The table below lists shear modulus and minimum optical phonon frequency for 12 crystals of three elements, all calculated with PBEsol in the unnamed plane-wave code.

```json
[
  {"crystal": "ZrHfC2", "structure": "P4/mmm", "shear modulus (GPa)": 178.9, "min. optical phonon at Γ (cm⁻¹)": 185.7},
  {"crystal": "Ti3CdC", "structure": "Pm-3m", "shear modulus (GPa)": 109.2, "min. optical phonon at Γ (cm⁻¹)": 161.2},
  {"crystal": "Ru2SiGe", "structure": "P2_1", "shear modulus (GPa)": 99.8, "min. optical phonon at Γ (cm⁻¹)": 135.7},
  {"crystal": "Mn3Ge2Sn", "structure": "P6/mmm", "shear modulus (GPa)": 88.5, "min. optical phonon at Γ (cm⁻¹)": 96.5},
  {"crystal": "Ta8Nb2C5", "structure": "C2/m", "shear modulus (GPa)": 142.3, "min. optical phonon at Γ (cm⁻¹)": 82.9},
  {"crystal": "Ca2PbF6", "structure": "P-3m1", "shear modulus (GPa)": 31.4, "min. optical phonon at Γ (cm⁻¹)": 70.0},
  {"crystal": "Ba3Sc2O6", "structure": "I4/mmm", "shear modulus (GPa)": 47.9, "min. optical phonon at Γ (cm⁻¹)": 67.6},
  {"crystal": "NiIrGe", "structure": "P4/nmm", "shear modulus (GPa)": 32.3, "min. optical phonon at Γ (cm⁻¹)": 67.5},
  {"crystal": "LaScSn", "structure": "I4/mmm", "shear modulus (GPa)": 21.4, "min. optical phonon at Γ (cm⁻¹)": 62.3},
  {"crystal": "ThSbTe", "structure": "P4/nmm", "shear modulus (GPa)": 34.8, "min. optical phonon at Γ (cm⁻¹)": 52.5},
  {"crystal": "TaCrO4", "structure": "Pmn2_1", "shear modulus (GPa)": 57.7, "min. optical phonon at Γ (cm⁻¹)": 45.3},
  {"crystal": "Y5GaN6", "structure": "P-6m2", "shear modulus (GPa)": 43.5, "min. optical phonon at Γ (cm⁻¹)": 17.7}
]
```

The shear modulus of ZrHfC2 is highest in the table at 178.9 GPa, while that of LaScSn is lowest at 21.4 GPa. On the whole, crystals with a higher shear modulus also have a higher minimum optical phonon frequency, though not every pair follows this. TaCrO4 and Ca2PbF6 don't fit this. The shear modulus of TaCrO4 is higher (57.7 GPa vs. 31.4 GPa), but its minimum optical phonon frequency of 45.3 cm⁻¹ is lower than the 70.0 cm⁻¹ of Ca2PbF6.